## Change in volume per atom, distance to the site's neighbours and density of states near the Fermi level of point defects in crystals that contain tantalum

For 6 point defects in crystals that contain tantalum, we calculated the change in volume per atom, distance to the site's neighbours and density of states near the Fermi level. The calculations used PBEsol and were carried out in SIESTA.

| crystal | crystal structure | defect | change in volume (%) | mean distance to neighbours (Å) | DOS within 0.4 eV of the Fermi level (states/eV per atom) |
|---|---|---|---|---|---|
| Ta2Si | I4/mcm | 25% As | 1.084 | 2.636 | 0.62 |
| TaWN2 | P3m1 | 25% Mo | 0.354 | 2.072 | 0.56 |
| TiTaSi2 | P-6m2 | 11.1% Zr | 1.270 | 2.840 | 0.50 |
| TaMoC2 | P-6m2 | 25% Nb | 0.061 | 2.261 | 0.49 |
| Hf2Ta2NbC5 | R-3m | 20% B | 1.634 | 2.275 | 0.28 |
| ZrTa2Nb3N6 | Amm2 | 16.7% O | 0.717 | 2.264 | 0.23 |

The density of states near the Fermi level spans a range from 0.23 states/eV per atom for ZrTa2Nb3N6 with 16.7% O to 0.62 states/eV per atom for Ta2Si with 25% As. Knowing the density of states near the Fermi level of a crystal here says little about its distance to the site's neighbours.